Computed electron affinity, ionisation energy and minimum direct gap of films with (11-20) faces

The table below lists the electron affinity, ionisation energy and minimum direct gap of 15 films with (11-20) faces, all calculated with HSE06@PBE in GPAW 26.7.0. The crystal structures had been relaxed beforehand with r2SCAN.

\begin{tabular}{lrrrrr}
\hline
crystal & crystal structure & film & electron affinity (eV) & ionisation energy (eV) & minimum direct gap (eV) \\
\hline
Rb2PdC2(11-20) & P-3m1 & 5.3 Å & 0.684 & 2.25 & 1.75 \\
K2PtC2(11-20) & P-3m1 & 12.7 Å & 2.095 & 3.23 & 1.14 \\
Tl3AsSe3(11-20) & R3m & 4.9 Å & 2.499 & 4.90 & 2.40 \\
KInS2(11-20) & R-3m & 7.8 Å & 2.533 & 5.91 & 3.46 \\
MgZnTe2(11-20) & P3m1 & 4.4 Å & 2.732 & 6.35 & 3.61 \\
MgZnSeS(11-20) & R3m & 4.0 Å & 3.002 & 7.04 & 4.04 \\
SiGe(11-20) & wurtzite & 11.9 Å, H-capped & 3.020 & 4.79 & 2.19 \\
MgBe2As2(11-20) & P-3m1 & 3.8 Å & 3.202 & 5.67 & 2.47 \\
ZnCdTeSe(11-20) & R3m & 4.3 Å & 3.240 & 6.11 & 2.87 \\
ZnCdSe2(11-20) & P3m1 & 4.1 Å & 3.362 & 6.65 & 3.29 \\
AlAs(11-20) & wurtzite & 18.0 Å & 3.508 & 5.68 & 2.33 \\
Zn2CdSeS2(11-20) & P3m1 & 5.9 Å & 3.603 & 6.58 & 2.98 \\
CdHClO(11-20) & P6\_3mc & 3.7 Å & 3.703 & 8.76 & 5.05 \\
PbS(11-20) & P6\_3mc & 6.2 Å & 3.709 & 5.48 & 1.77 \\
MgCdS2(11-20) & R-3m & 11.4 Å & 3.987 & 5.80 & 1.82 \\
\hline
\end{tabular}

A higher ionisation energy tended to go with a larger minimum direct gap in this set. Against this tendency, MgCdS2(11-20) had a higher ionisation energy than Tl3AsSe3(11-20) (5.80 eV against 4.90 eV) but a minimum direct gap that was smaller (1.82 eV against 2.40 eV). Likewise, MgZnTe2(11-20) had a minimum direct gap of 3.61 eV while ZnCdSe2(11-20) had one of 3.29 eV, which was smaller, even though ZnCdSe2(11-20) had the higher ionisation energy (6.65 eV against 6.35 eV). A nearly equal ionisation energy did not mean a similar minimum direct gap: KInS2(11-20) (5.91 eV) and MgCdS2(11-20) (5.80 eV) gave a minimum direct gap of 3.46 eV and 1.82 eV, respectively. Of the crystals in the table, CdHClO(11-20) had the largest minimum direct gap, at 5.05 eV, and K2PtC2(11-20) the smallest minimum direct gap, at 1.14 eV.